Table of density, band gap and mean nearest-neighbour distance for crystals of space group Ia-3

This table holds calculated values for 8 crystals of space group Ia-3. It gives their density, band gap and mean nearest-neighbour distance. PBE in Quantum ESPRESSO was used. The mean atomic mass is not a calculated result. It follows from the formula.

| crystal | density (g/cm³) | band gap (eV) | mean nearest-neighbour distance (Å) | mean atomic mass (u) |
|---|---|---|---|---|
| Ge | 5.49 | 0.000 | 2.48 | 72.6 |
| La2O3 | 5.81 | 3.541 | 2.43 | 65.2 |
| Y2O3 | 4.95 | 4.148 | 2.26 | 45.2 |
| Mn2O3 | 4.90 | 0.000 | 1.94 | 31.6 |
| V2O3 | 4.80 | 0.000 | 1.97 | 30.0 |
| Si | 2.52 | 0.000 | 2.34 | 28.1 |
| Sc2O3 | 3.78 | 3.874 | 2.10 | 27.6 |
| Al2O3 | 3.73 | 5.222 | 1.88 | 20.4 |

Crystals with a larger mean nearest-neighbour distance mostly have a higher mean atomic mass. One exception is Si. It has a larger mean nearest-neighbour distance than Mn2O3 (2.34 Å against 1.94 Å), but a lower mean atomic mass (28.1 u against 31.6 u).

With PBE, volumes usually come out slightly too large. Densities come out slightly too low.